I calculated the Fermi velocities of 14 crystals that contain iridium with r2SCAN+rVV10. The program used was VASP 6.6.1. The results are collected in the table. The structures used here come from an earlier relaxation with PBEsol. The mean atomic mass is not a calculated result. It follows directly from the chemical formula.

\begin{tabular}{lrrr}
\hline
crystal & structure & mean atomic mass (u) & mean Fermi velocity (×10⁵ m/s) \\
\hline
CuPtIr & half-Heusler & 150 & 2.474 \\
CuIr & Cmmm & 128 & 4.352 \\
AlIr & CsCl type & 110 & 5.083 \\
IrRe3 & I4/mmm & 188 & 6.020 \\
AlNiCuIr & P4mm & 85 & 3.321 \\
Ga2IrRu & Heusler & 108 & 8.898 \\
LiGa2Ir & Heusler & 85 & 8.747 \\
CoNiIrMo & Pmmm & 101 & 2.587 \\
AgIr & Cmmm & 150 & 4.123 \\
CoIrMo2 & P3m1 & 111 & 4.076 \\
IrRu3 & Imm2 & 124 & 6.307 \\
Ir2RuW & Pmm2 & 167 & 5.286 \\
Ga2CuIr & Heusler & 99 & 8.408 \\
PtIrGe & half-Heusler & 153 & 10.345 \\
\hline
\end{tabular}

- Among these crystals, the Fermi velocity is highest for PtIrGe, with 10.345 ×10⁵ m/s. It is lowest for CuPtIr, with 2.474 ×10⁵ m/s.
- In this table, the Fermi velocity and the mean atomic mass are not clearly related.
- The 3 crystals that contain gallium have a mean Fermi velocity of 8.684 ×10⁵ m/s. The other crystals have a mean Fermi velocity of 4.907 ×10⁵ m/s.